## Table of maximum atomic spin moment, substitution energy and density of states near the Fermi level for nickel-doped crystals

Listed here are 6 nickel-doped crystals, each with its maximum atomic spin moment, substitution energy and density of states near the Fermi level as calculated in the unnamed plane-wave code at the r2SCAN+rVV10 level.

| crystal | crystal structure | defect | max. spin moment of an atom (μB) | substitution energy (eV) | DOS within 0.4 eV of the Fermi level (states/eV per atom) |
|---|---|---|---|---|---|
| GaFe3 | Fm-3m | Ni-doped, cell of 32 atoms | 2.7 | 0.342 | 0.789 |
| CoPtO2 | R-3m | Ni-doped, cell of 28 atoms | 1.5 | 0.680 | 0.240 |
| Fe3Ge | Fm-3m | Ni-doped, cell of 32 atoms | 2.7 | −0.651 | 0.697 |
| FePt3 | P4/mmm | Ni-doped, cell of 32 atoms | 3.6 | 0.922 | 0.757 |
| CuRh2Si | Heusler | Ni-doped, cell of 32 atoms | 0.9 | 0.293 | 0.444 |
| TiN | rock salt | Ni-doped, cell of 32 atoms | 1.5 | 4.425 | 0.405 |

- On the whole, the maximum atomic spin moment follows the density of states near the Fermi level: where the density of states near the Fermi level is higher, the maximum atomic spin moment tends to be larger too.
- Ni-doped CuRh2Si and Ni-doped CoPtO2 break the pattern: Ni-doped CuRh2Si has the higher density of states near the Fermi level of the two (0.444 states/eV per atom versus 0.240 states/eV per atom), and still its maximum atomic spin moment (0.9 μB) is smaller than that of Ni-doped CoPtO2 (1.5 μB).
- If we separate out the 3 crystals that contain iron, their mean maximum atomic spin moment is 3.0 μB, against 1.3 μB for the remainder of the table.

We consider only neutral defects, with energies taken for atoms exchanged with the pure elements.